Table of net spin moments per atom for crystals of space group P6_3/mmc

The table below gives the net spin moments per atom of 17 crystals of space group P6_3/mmc, calculated with r2SCAN in VASP 6.6.1. Before these calculations, the structures were relaxed with PBE. The mean atomic mass in the table is not a result of the calculations. It follows directly from the formula.

```
crystal  net moment per atom (μB)  mean atomic mass (u)
Mn3Ge                        1.82                    59
MgVAs2                       0.25                    56
GdCuPb                       2.40                   143
HfFe2                        1.20                    97
Ru2Si                        0.41                    77
NbFe2                        1.43                    68
FeNiGe                       0.95                    62
MnInPt                       1.41                   122
VHI                          1.00                    60
GdHgPb                       2.43                   188
GdTlHg                       2.56                   187
Mn3Sn                        2.30                    71
TiCrN2                       0.51                    32
Co3Ir                        1.62                    92
BaMnS3                       0.60                    58
FeHI                         1.12                    61
TaFe2                        1.36                    98
```

Crystals with a larger net spin moment per atom tend, on the whole, to have a higher mean atomic mass as well. An exception can be seen in Mn3Ge, whose net spin moment per atom (1.82 μB) is larger than that of Ru2Si (0.41 μB), while its mean atomic mass (59 u) is lower than that of Ru2Si (77 u). The net spin moment per atom is largest for GdTlHg and smallest for MgVAs2, at 2.56 μB and 0.25 μB. Of the crystals in the table, 3 contain gadolinium. Their mean net spin moment per atom is 2.46 μB, while that of the others is 1.14 μB.